For each of 8 films with (100) faces that contain nitrogen, the surface energy and work function were calculated with r2SCAN in VASP 6.6.1 and entered in the table below.

\begin{tabular}{lrrrr}
\hline
crystal & crystal structure & film & surface energy (J/m²) & work function (eV) \\
\hline
ZrTi2N3(100) & C2/m & 6.5 Å & 1.3 & 2.31 \\
RuWN(100) & P4/nmm & 5.6 Å & 2.4 & 4.91 \\
Zr2HfTi3N6(100) & C2/m & 14.0 Å & 2.6 & 2.66 \\
VWN2(100) & Imm2 & 8.4 Å & 2.8 & 4.58 \\
MgGa2SiN4(100) & I-42m & 4.5 Å & 3.4 & 5.81 \\
ZrHf5N6(100) & C2/m & 13.5 Å & 1.6 & 2.16 \\
YAl2N3(100) & P2\_1/m & 5.6 Å & 3.1 & 2.93 \\
V8N(100) & P4\_2/mnm & 4.3 Å & 3.0 & 4.62 \\
\hline
\end{tabular}

- MgGa2SiN4(100) shows the largest work function in the table (5.81 eV), ZrHf5N6(100) the smallest (2.16 eV).
- On the whole, the surface energy is higher where the work function is larger.
- A departure from this is found for RuWN(100) and YAl2N3(100). Although the work function of RuWN(100) is larger (4.91 eV versus 2.93 eV), its surface energy is lower (2.4 J/m² versus 3.1 J/m²).
- The 3 crystals that contain zirconium have a mean work function of 2.38 eV, the remainder one of 4.57 eV.